Data brief: band gaps of crystals of two elements

Below are band gaps of 8 crystals of two elements. None of the values is measured. They were computed in GPAW with LDA. The geometries are r2SCAN+D3(BJ)-relaxed. Mean atomic mass is derived from the formula. It is not an output of the calculations.

| crystal | band gap (eV) | mean atomic mass (u) |
|---|---|---|
| TeI4 (I4_1/amd) | 1.471 | 127 |
| TeBr4 (I4_1/amd) | 2.274 | 89 |
| ZrSe2 (P6_3/mmc) | 0.000 | 83 |
| ZrSe2 (I4_1/amd) | 0.000 | 83 |
| PBr5 (P4/nmm) | 0.000 | 72 |
| TeCl4 (I4_1/amd) | 2.862 | 54 |
| AsS (NiAs type) | 0.000 | 53 |
| CF4 (C2/c) | 11.219 | 18 |

No clear trend links the band gap to the mean atomic mass here. The series TeCl4 2.862 eV, TeBr4 2.274 eV, TeI4 1.471 eV changes one element, moving down its group. The band gap decreases every time.